We now look at 9 films with (010) faces that contain tungsten. Their density of states near the Fermi level and work function, as given below, come from PBE calculations carried out in SIESTA 5.4.2. We take the crystal structures as relaxed earlier with PBEsol.

| crystal | crystal structure | film | DOS within 0.2 eV of the Fermi level (states/eV per atom) | work function (eV) |
|---|---|---|---|---|
| Ta2W(010) | Fmmm | 11.5 Å | 0.988 | 4.5 |
| Ta2W3(010) | Fmmm | 9.1 Å | 0.703 | 4.5 |
| Co2W2BP(010) | Pmn2_1 | 5.8 Å | 1.040 | 4.8 |
| CrW2MoN4(010) | Cm | 4.2 Å | 0.616 | 4.0 |
| WMoSi4(010) | P2_1/m | 6.8 Å | 0.595 | 4.1 |
| IrWO5(010) | Amm2 | 7.8 Å | 0.361 | 5.6 |
| W3Si5Ge(010) | Cm | 4.6 Å | 0.447 | 4.4 |
| TiW(010) | Cmmm | 11.3 Å | 1.372 | 4.1 |
| TaWSi2Ge2(010) | Amm2 | 9.3 Å | 0.572 | 4.1 |

The density of states near the Fermi level does not follow the work function in any clear way across this table. Among these crystals, TiW(010) has the highest density of states near the Fermi level, at 1.372 states/eV per atom, and IrWO5(010) the lowest density of states near the Fermi level, at 0.361 states/eV per atom. The mean density of states near the Fermi level is 0.538 states/eV per atom among the 3 crystals that contain silicon and 0.847 states/eV per atom among the rest.